Table of crystals that contain titanium with computed formation energy, volume per atom and density

We computed formation energy, volume per atom and density with optB88-vdW in SIESTA for 12 crystals that contain titanium, and the table gives the results.

<table>
<tr><th>crystal</th><th>formation energy (eV/atom)</th><th>volume per atom (Å³)</th><th>density (g/cm³)</th></tr>
<tr><td>KLaHfTiO6 (Pmm2)</td><td>−3.6426</td><td>13.1</td><td>6.32</td></tr>
<tr><td>Ba2TiMoO6 (Fm-3m)</td><td>−3.2808</td><td>13.2</td><td>6.48</td></tr>
<tr><td>ZrTiSiSnO8 (P-1)</td><td>−2.8136</td><td>11.1</td><td>5.16</td></tr>
<tr><td>Ti2IBr2Cl3 (Pm)</td><td>−1.7828</td><td>27.4</td><td>3.70</td></tr>
<tr><td>TiSnSe4 (Pmn2_1)</td><td>−0.7431</td><td>25.4</td><td>5.25</td></tr>
<tr><td>Ti3Co3SiGe2 (P-6)</td><td>−0.6168</td><td>13.6</td><td>6.70</td></tr>
<tr><td>HfTi3Si8 (Amm2)</td><td>−0.4728</td><td>15.3</td><td>4.96</td></tr>
<tr><td>ZrTi2NbSi4 (Cmmm)</td><td>−0.4241</td><td>16.2</td><td>5.01</td></tr>
<tr><td>TiMoSi2 (P2_1/m)</td><td>−0.4104</td><td>14.8</td><td>5.60</td></tr>
<tr><td>Ti3Si4Ge2 (C222)</td><td>−0.3859</td><td>15.2</td><td>4.88</td></tr>
<tr><td>Ti2AlCu (Pmmm)</td><td>−0.2436</td><td>15.2</td><td>5.10</td></tr>
<tr><td>TiCoCu2 (P4mm)</td><td>−0.1341</td><td>12.6</td><td>7.72</td></tr>
</table>

On the whole, a crystal with a higher density usually has a smaller volume per atom. Look at Ti3Co3SiGe2 and ZrTiSiSnO8 to see that the rule is not strict: Ti3Co3SiGe2 has a higher density (6.70 g/cm³ against 5.16 g/cm³), but a larger volume per atom (13.6 Å³ against 11.1 Å³).

Ti3Co3SiGe2 has more volume per atom than ZrTiSiSnO8, yet it is denser. That is because its atoms are heavier on average: 54.9 u compared with 34.5 u. The same thing happens with TiSnSe4 and Ti3Si4Ge2. Here TiSnSe4 has the higher density, 5.25 g/cm³ against 4.88 g/cm³, yet its volume per atom is larger: 25.4 Å³ for TiSnSe4 and 15.2 Å³ for Ti3Si4Ge2. TiSnSe4 is denser than Ti3Si4Ge2 even though it has the larger volume per atom. The reason is that its atoms are heavier on average, 80.4 u against 44.6 u.